Listed below are 11 point defects in crystals that contain arsenic with their distance to the site's neighbours and change in volume per atom, as obtained from PET-OMat-S calculations in UPET 0.3.1.

| crystal | crystal structure | defect | mean distance to neighbours (Å) | change in volume (%) |
|---|---|---|---|---|
| BaRh2As2 | I4/mmm | Cs-doped, cell of 25 atoms | 3.773 | 1.851 |
| LiAsO3 | R-3 | 25% Sn | 2.063 | 6.386 |
| AlTlAsP | P3m1 | 25% Sn | 2.914 | 2.304 |
| BAs | zinc blende | Cd-doped, cell of 54 atoms | 2.416 | 3.240 |
| Al4As3P | Amm2 | 5.56% C | 2.012 | -2.714 |
| Al4B4Sb5As3 | P3m1 | Se-doped, cell of 48 atoms | 2.681 | 1.437 |
| GaBAs2 | P3m1 | 6.25% Te | 2.401 | 2.293 |
| Ga3AsPN | Cm | 25% S | 2.462 | -0.541 |
| Al3Ga3As4P2 | P3m1 | Pb-doped, cell of 36 atoms | 2.709 | 2.216 |
| Al6As5P | P3m1 | Pb-doped, cell of 36 atoms | 2.747 | 2.013 |
| GaAlAs2 | R3m | Se-doped, cell of 28 atoms | 2.592 | 0.671 |

The change in volume per atom is largest for LiAsO3 with 25% Sn (6.386 %) and smallest for Al4As3P with 5.56% C (-2.714 %). No clear relation between distance to the site's neighbours and change in volume per atom is seen in this table. For Cd-doped BAs and Ga3AsPN with 25% S, the distance to the site's neighbours is 2.416 Å and 2.462 Å respectively, nearly the same, whereas the change in volume per atom is 3.240 % and -0.541 %. Averaged over the 5 crystals that contain phosphorus, the change in volume per atom is 0.656 %. Over the others it is 2.646 %.